Volume per atom and density for a set of crystals of space group Pmn2_1

Here are calculated values for 9 crystals of space group Pmn2_1, covering volume per atom and density, obtained with PET-OMat-S using UPET 0.3.1. The mean atomic mass is included for reference and follows from the formula, not from any calculation.

\begin{tabular}{lrrr}
\hline
crystal & volume per atom (Å³) & mean atomic mass (u) & density (g/cm³) \\
\hline
Nb2PdPtSi2 & 15.337 & 91 & 9.81 \\
Zr2SiPb & 21.565 & 104 & 8.04 \\
PdIrSi2 & 14.767 & 89 & 9.97 \\
InPt2As & 18.453 & 145 & 13.05 \\
Ti2PdPtSi2 & 14.949 & 76 & 8.39 \\
Co2ReMoP2 & 12.032 & 77 & 10.63 \\
GaInAsP & 25.063 & 73 & 4.81 \\
MgCdSe2 & 28.372 & 74 & 4.31 \\
HfGeO4 & 11.224 & 53 & 7.77 \\
\hline
\end{tabular}

On the whole, a higher density goes along with a higher mean atomic mass in this set. The trend breaks for Co2ReMoP2 relative to Zr2SiPb, where a higher density (10.63 g/cm³ rather than 8.04 g/cm³) comes with a mean atomic mass that is lower, namely 77 u rather than 104 u.

What makes Zr2SiPb the less dense crystal, despite its heavier atoms, is its volume per atom of 21.565 Å³, compared with 12.032 Å³ for Co2ReMoP2. Since density is mean atomic mass over volume per atom, the larger volume is the reason. InPt2As has the highest density in the table at 13.05 g/cm³, while MgCdSe2 has the lowest at 4.31 g/cm³. Splitting the table, the 3 crystals that contain platinum come to a mean density of 10.42 g/cm³, and the others to 7.59 g/cm³.